**Point defects in crystals that contain copper compared by maximum shift of a host atom and density of states near the Fermi level**

The table below lists 21 point defects in crystals that contain copper with their maximum shift of a host atom and density of states near the Fermi level, all calculated with PBEsol in GPAW.

```
crystal     crystal structure                                                                      defect  max. shift of a host atom (Å)  DOS within 0.4 eV of the Fermi level (states/eV per atom)
ZrCuSiAs               P4/nmm                                           As interstitial, cell of 33 atoms                           2.09                                                       0.32
Cu3AgAs4S4                 Pm                                   S vacancy (site 2 of 4), cell of 23 atoms                           1.02                                                       0.09
Al2CuS4                     –                           S vacancy (next to 3 Cu), sheet, cell of 27 atoms                           0.56                                                       0.27
Al4CoCu                P4/mmm                                         Co-on-Al antisite, cell of 24 atoms                           0.56                                                       0.51
Al3Cu3Ir2                P3m1                        Ir vacancy (next to 4 Al and 7 Cu), cell of 31 atoms                           0.29                                                       0.40
Al5Cu                    Cmmm                                  Al vacancy (site 3 of 3), cell of 35 atoms                           0.21                                                       0.40
Al4CuPt                  I422                                                Al vacancy, cell of 23 atoms                           0.19                                                       0.38
Al6Cu3Pt                 P3m1                           Al-on-Cu antisite (site 2 of 3), cell of 30 atoms                           0.16                                                       0.27
ScCu2IN2                P-6m2                                                Cu vacancy, cell of 23 atoms                           0.14                                                       0.70
BaCu4As2                 R-3m                                 Cu vacancy (13-fold site), cell of 27 atoms                           0.14                                                       0.30
TiAl2Cu                P4/mmm                                         Al-on-Ti antisite, cell of 32 atoms                           0.13                                                       0.43
ZrCu4Ag                 F-43m                                         Zr-on-Cu antisite, cell of 24 atoms                           0.12                                                       0.48
Cu                        fcc                                            C interstitial, cell of 28 atoms                           0.11                                                       0.32
CuPtSn2                 P-6m2                                                Cu vacancy, cell of 31 atoms                           0.10                                                       0.39
CuS                  P6_3/mmc                            Cu-on-S antisite (5-fold site), cell of 36 atoms                           0.10                                                       0.29
Al6CuPt                P4/mmm                           Cu-on-Al antisite (site 1 of 3), cell of 32 atoms                           0.07                                                       0.37
ZrCuSiP                P4/nmm                                                Zr vacancy, cell of 31 atoms                           0.07                                                       0.26
CuIr                   P4/mmm                                                Ir vacancy, cell of 31 atoms                           0.07                                                       1.29
Al5CuW2                P4/mmm                                         Al-on-Cu antisite, cell of 32 atoms                           0.06                                                       0.24
Hf2Cu                  I4/mmm  Hf-on-Cu antisite, −1% biaxial strain in the (001) plane, cell of 27 atoms                           0.06                                                       0.78
Al3Cu                   P-3m1                                Al vacancy (next to 12 Al), cell of 35 atoms                           0.04                                                       0.37
```

For the maximum shift of a host atom, the range runs from 0.04 Å for the Al vacancy in Al3Cu up to 2.09 Å for the As interstitial in ZrCuSiAs. For this set of crystals, knowing the maximum shift of a host atom tells us little about the density of states near the Fermi level.